Below are 7 crystals of space group I4/mmm that contain antimony. The mean nearest-neighbour distance and density of states near the Fermi level in the table come from r2SCAN+rVV10 calculations run in the unnamed plane-wave code.

```
crystal,mean nearest-neighbour distance (Å),DOS within 0.2 eV of the Fermi level (states/eV per atom)
PrNi2Sb2,2.67,1.348
GaNi4Sn2Sb,2.49,0.633
Sr2Ti2Sb2OF2,2.42,0.387
InNi4Sn2Sb,2.59,0.615
InAu4Sn2Sb,2.80,0.404
InCu4Sn2Sb,2.67,0.428
Ni4CuSn2Sb,2.48,0.604
```

For this set, knowing the density of states near the Fermi level tells you little about the mean nearest-neighbour distance. InAu4Sn2Sb has the largest mean nearest-neighbour distance in the table at 2.80 Å, and Sr2Ti2Sb2OF2 the smallest mean nearest-neighbour distance at 2.42 Å.